The table lists substitution energy and density of states near the Fermi level for 15 sulfur-doped crystals. All values were calculated with PBEsol in the unnamed plane-wave code.

| crystal | crystal structure | defect | substitution energy (eV) | DOS within 0.4 eV of the Fermi level (states/eV per atom) |
|---|---|---|---|---|
| La5Sn3O | I4/mcm | S-doped, cell of 36 atoms | 2.97 | 0.87 |
| Ta2F | Fmmm | S-doped, cell of 36 atoms | 1.75 | 0.66 |
| TiSe | NiAs type | S-doped, cell of 36 atoms | -0.69 | 0.61 |
| Ti3Se4 | P6_3/m | S-doped, cell of 28 atoms | -0.44 | 0.55 |
| RuO2 | Pa-3 | S-doped, cell of 48 atoms | 2.40 | 0.54 |
| RuO3 | P6_322 | S-doped, cell of 24 atoms | 0.74 | 0.49 |
| Ti2O | CdI2 type | S-doped, cell of 27 atoms | 3.77 | 0.48 |
| Ti2AlC | P6_3/mmc | S-doped, cell of 32 atoms | -0.18 | 0.43 |
| Th3B2C3 | P2/m | S-doped, cell of 32 atoms | -1.18 | 0.35 |
| Zr2CN | Pmmm | S-doped, +3% biaxial strain in the (100) plane, cell of 32 atoms | 1.04 | 0.27 |
| TiC | rock salt | S-doped, cell of 54 atoms | -0.53 | 0.19 |
| Ca2CuBr2O2 | – | S-doped, sheet, cell of 28 atoms | 1.82 | 0.17 |
| HfB2 | P6/mmm | S-doped, cell of 54 atoms | 4.69 | 0.17 |
| ScTaC2 | R-3m | S-doped, cell of 28 atoms | -1.12 | 0.17 |
| HfC | rock salt | S-doped, cell of 54 atoms | -0.92 | 0.16 |

S-doped La5Sn3O has the highest density of states near the Fermi level in the table, 0.87 states/eV per atom. The lowest density of states near the Fermi level belongs to S-doped HfC, with 0.16 states/eV per atom. The substitution energy and the density of states near the Fermi level show no clear relation in this table.

All defects are neutral. Energies refer to exchange of atoms with the pure elements.